## Calculated elastic constant C33 and volume per atom for crystals of two elements

Calculated elastic constant C33 and volume per atom for 11 crystals of two elements are tabulated here. Method: Stillinger-Weber, program: LAMMPS.

```
crystal          C33 (GPa)  volume per atom (Å³)
HgS (wurtzite)      107.74                25.128
ZnS (R3m)           111.80                19.749
ZnS (P6_3mc)        111.37                19.741
CdSe (wurtzite)     101.28                27.678
ZnSe (wurtzite)     103.14                22.773
GaN (wurtzite)      369.51                11.483
HgSe (wurtzite)      81.95                28.149
HgTe (wurtzite)      65.70                33.698
ZnSe (R3m)          103.15                22.774
CdTe (P6_422)        72.62                32.059
ZnTe (R3m)           81.80                28.386
```

The volume per atom ranges from 11.483 Å³ for GaN to 33.698 Å³ for HgTe. The elastic constant C33 tends to fall as the volume per atom rises, with some exceptions.

Not every pair follows this. For HgS the volume per atom is 25.128 Å³, for ZnSe (wurtzite) it is 22.773 Å³, yet the elastic constant C33 of HgS, at 107.74 GPa, is higher than the 103.14 GPa of ZnSe (wurtzite). The volume per atom grows steadily down the group: HgS 25.128 Å³, HgSe 28.149 Å³, HgTe 33.698 Å³.